For 9 crystals of space group P3m1 we collect here the formation energy, elastic constant C13, Young's modulus and mean nearest-neighbour distance, obtained from calculations with PET-OMat-S in UPET 0.3.1.

```
crystal	formation energy (eV/atom)	C13 (GPa)	Young's modulus (GPa)	mean nearest-neighbour distance (Å)
TaWMo2CN3	-0.4874	183.12	524	2.1701
Zr2VCN2	-1.2822	150.52	365	2.2077
Si4PbC5	0.2546	58.01	308	1.9172
Ta3NbCo8	-0.2034	129.43	255	2.4964
ScAl2InN4	-1.0385	97.23	192	1.9736
Al4AsP3	-0.5826	35.85	112	2.3988
NiAuSn2	-0.2206	70.88	80	2.6353
TbYZr2Cu4Ru4	-0.2481	95.16	77	2.7102
ZnCd5Se3S3	-0.6303	35.44	45	2.5570
```

On the whole, the Young's modulus is higher in crystals whose elastic constant C13 is higher, although not in every case. Compare ScAl2InN4 with Si4PbC5. Although ScAl2InN4 has the higher elastic constant C13 (97.23 GPa versus 58.01 GPa), its Young's modulus of 192 GPa is lower than that of Si4PbC5, which is 308 GPa. The Young's modulus is highest for TaWMo2CN3 (524 GPa) and lowest for ZnCd5Se3S3 (45 GPa).